We calculated the mean nearest-neighbour distance, transverse speed of sound, elastic constant C12 and Young's modulus of 7 crystals of three elements with SevenNet-l3i5. The runs were done in SevenNet 0.13.0. The table shows the results.

| crystal | structure | mean nearest-neighbour distance (Å) | transverse speed of sound (km/s) | C12 (GPa) | Young's modulus (GPa) |
|---|---|---|---|---|---|
| VMn3N | Pm-3m | 2.01 | 3.8 | 21.29 | 261 |
| Ho2ZnPd | P4/mmm | 3.05 | 1.4 | 66.01 | 53 |
| SiCO4 | I4_1md | 1.42 | 5.0 | 74.65 | 193 |
| Sc2Hf2O7 | Fd-3m | 2.10 | 3.5 | 87.37 | 213 |
| Hf3Ge3N8 | R-3m | 1.99 | 3.5 | 107.43 | 261 |
| LuGaO3 | P6_3cm | 2.00 | 3.1 | 110.86 | 205 |
| ZrGeN2 | R-3m | 2.32 | 2.1 | 164.18 | 75 |

The mean nearest-neighbour distance ranges from 1.42 Å for SiCO4 to 3.05 Å for Ho2ZnPd. The mean nearest-neighbour distance and the transverse speed of sound tend to move in opposite directions. A larger mean nearest-neighbour distance mostly goes with a lower transverse speed of sound. VMn3N is an exception. Its mean nearest-neighbour distance is larger than that of Hf3Ge3N8 (2.01 Å against 1.99 Å). But its transverse speed of sound is higher: 3.8 km/s against 3.5 km/s.